**Minimum direct gap, effective electron mass and density of crystals of three elements**

For each of 7 crystals of three elements, the table shows the minimum direct gap, effective electron mass and density. These are calculated values (revPBE, the unnamed code).

| crystal | structure | minimum direct gap (eV) | electron mass (mₑ) | density (g/cm³) |
|---|---|---|---|---|
| Zr3HfO8 | P-4m2 | 4.1 | 0.9 | 6.83 |
| ScAlO3 | cubic perovskite | 2.2 | 0.7 | 4.04 |
| BaBe3O4 | P-62c | 4.5 | 0.5 | 4.22 |
| Zr2Pb3O7 | I4/mmm | 2.2 | 0.4 | 8.05 |
| HfGe5N8 | Pm | 1.5 | 0.2 | 5.66 |
| Zr3HfS8 | P-4m2 | 0.9 | 0.2 | 4.63 |
| Ge5SnN8 | Pm | 1.2 | 0.2 | 5.17 |

Knowing the density of a crystal in this table says little about its effective electron mass. In the table, 3 crystals contain zirconium. Their mean density is 6.50 g/cm³, compared with 4.77 g/cm³ for the rest.